The following 12 scandium-doped crystals were calculated with HSE06. The program was the unnamed code. The table shows their distance to the site's neighbours and change in volume per atom.

```
crystal   crystal structure                      defect  mean distance to neighbours (Å)  change in volume (%)
Ca3As2P               P-62m  Sc-doped, cell of 36 atoms                            2.821                 -1.60
BaLaAlS4             P2_1/m  Sc-doped, cell of 28 atoms                            2.687                 -1.52
YB4                  P4/mbm  Sc-doped, cell of 40 atoms                            2.790                 -0.87
NbN                 WC type  Sc-doped, cell of 36 atoms                            2.254                  0.19
TaC               rock salt  Sc-doped, cell of 54 atoms                            2.255                  0.23
NbC               rock salt  Sc-doped, cell of 32 atoms                            2.249                  0.42
Au                      fcc  Sc-doped, cell of 27 atoms                            2.901                  0.46
TiPt3            Cu3Au type  Sc-doped, cell of 32 atoms                            2.806                  0.54
TaAl3                I4/mmm  Sc-doped, cell of 36 atoms                            2.848                  1.17
Ti4As3                I-43d  Sc-doped, cell of 28 atoms                            2.783                  1.26
WSi2                 I4/mmm  Sc-doped, cell of 27 atoms                            2.664                  1.81
NiSi2              fluorite  Sc-doped, cell of 24 atoms                            2.599                  5.58
```

The distance to the site's neighbours spans a range from 2.249 Å for Sc-doped NbC to 2.901 Å for Sc-doped Au. In this table, the change in volume per atom and the distance to the site's neighbours show no clear relation.